Each row of the table is one of 9 films that contain iron, and the columns give the maximum atomic spin moment and density of states near the Fermi level. These values were obtained by calculation with PBEsol in SIESTA. Before these calculations, the crystal structures had been relaxed with a different method, PBE.

| crystal | crystal structure | film | max. spin moment of an atom (μB) | DOS within 0.2 eV of the Fermi level (states/eV per atom) |
|---|---|---|---|---|
| Fe3Re(0001) | P6_3/mmc | 4.0 Å | 0.93 | 1.30 |
| FeGe(001) | P2_13 | 7.0 Å | 2.08 | 0.80 |
| KFe2As2(101) | I4/mmm | 3.6 Å | 2.38 | 0.66 |
| Fe3Pt2Os3(111) | – | 9 Å, Os at the surface | 2.57 | 1.06 |
| FeCo2(0001) | CdI2 type | 18.5 Å | 2.57 | 1.20 |
| AlFeCo2(110) | P4/mmm | 4.0 Å | 2.83 | 1.21 |
| Fe3Co2Ni(110) | P4/mmm | 4.1 Å | 2.95 | 0.71 |
| FeNi(110) | P4/mmm | 5.3 Å | 2.97 | 1.01 |
| Mn3Fe3Pt2(111) | – | 9 Å, Mn at the surface | 3.74 | 1.08 |

Scanning the density of states near the Fermi level column, you will find the largest value for Fe3Re(0001), at 1.30 states/eV per atom, and the smallest for KFe2As2(101), at 0.66 states/eV per atom. The density of states near the Fermi level and the maximum atomic spin moment do not follow each other in any clear way across these crystals. Even with nearly equal density of states near the Fermi level, at 1.06 states/eV per atom for Fe3Pt2Os3(111) and 1.08 states/eV per atom for Mn3Fe3Pt2(111), the two crystals differ clearly in maximum atomic spin moment, which is 2.57 μB and 3.74 μB.